Films that contain lithium: ionisation energy, band gap and surface energy

Table lists 6 films that contain lithium with ionisation energy, band gap and surface energy, calculated with PBEsol in Quantum ESPRESSO.

| crystal | crystal structure | film | ionisation energy (eV) | band gap (eV) | surface energy (J/m²) |
|---|---|---|---|---|---|
| Li5AlO4(010) | Pmmn | 9.6 Å | 4.9 | 3.3 | 1.0 |
| Li2S(111) | antifluorite | 9.9 Å | 4.7 | 3.6 | 0.4 |
| LiBr(001) | rock salt | 13.5 Å | 6.6 | 4.9 | 0.1 |
| LiAuTe4(010) | P2/c | 13.1 Å | 4.2 | 0.5 | 0.3 |
| LiInO2(110) | I4_1/amd | 9.2 Å | 5.5 | 1.7 | 1.5 |
| Li3AgPCl(11-20) | R3m | 14.2 Å | 4.4 | 1.5 | −0.6 |

In most rows a larger band gap goes with a higher ionisation energy. Li2S(111) vs LiInO2(110): the band gap of Li2S(111) is larger (3.6 eV vs 1.7 eV), its ionisation energy lower (4.7 eV vs 5.5 eV). Contrary to the trend. Of all entries, LiBr(001) has the largest band gap and LiAuTe4(010) the smallest (4.9 eV and 0.5 eV).